The table lists lattice parameter a and shear modulus for 10 crystals of the Cu3Au type, calculated with vdW-DF-cx in SIESTA.

\begin{tabular}{lrr}
\hline
crystal & a (Å) & shear modulus (GPa) \\
\hline
NbIr3 & 3.89 & 222.3 \\
TaRh3 & 3.86 & 168.9 \\
HfIr3 & 3.94 & 163.7 \\
NbRh3 & 3.86 & 163.6 \\
ScAl3 & 4.10 & 71.0 \\
Fe3Pt & 3.68 & 44.8 \\
ScGa3 & 4.09 & 42.5 \\
YIn3 & 4.59 & 30.4 \\
ScIn3 & 4.48 & 26.1 \\
YPb3 & 4.84 & 12.0 \\
\hline
\end{tabular}

The largest lattice parameter a in the table belongs to YPb3 (4.84 Å), the smallest to Fe3Pt (3.68 Å). A larger lattice parameter a mostly goes with a lower shear modulus in this table. NbIr3 and Fe3Pt do not follow this tendency. NbIr3 has the larger lattice parameter a (3.89 Å against 3.68 Å), but its shear modulus is higher (222.3 GPa against 44.8 GPa). The series ScAl3 4.10 Å, ScGa3 4.09 Å, ScIn3 4.48 Å shows no steady trend in lattice parameter a, although only one element changes down its group.